### Calculated formation energy, net spin moment per atom and band gap for crystals of 5 elements

For 6 crystals of 5 elements, the formation energy, net spin moment per atom and band gap were calculated with PBEsol in VASP 6.6.1 and collected in the table below.

| crystal | structure | formation energy (eV/atom) | net moment per atom (μB) | band gap (eV) |
|---|---|---|---|---|
| Mn2NiCuBiSb | Pmm2 | 0.10 | 1.4 | 0.0 |
| Fe2Co2Ni2PdPt | Pmmm | -0.07 | 1.4 | 0.0 |
| LiMgMn3ZnO8 | R3m | -1.99 | 0.6 | 0.0 |
| Tl2Fe2Ni2Te3S | C2 | -0.16 | 0.5 | 0.0 |
| Cr3Ag2TeSeS5 | P3 | -0.47 | 0.2 | 0.0 |
| SrYTiB2O7 | R3 | -2.85 | 0.1 | 0.0 |

The table showed a tendency for crystals of higher formation energy to have a larger net spin moment per atom. The tendency did not hold for Tl2Fe2Ni2Te3S and LiMgMn3ZnO8. With a higher formation energy (-0.16 eV/atom against -1.99 eV/atom), Tl2Fe2Ni2Te3S nevertheless had the smaller net spin moment per atom of the two (0.5 μB against 0.6 μB).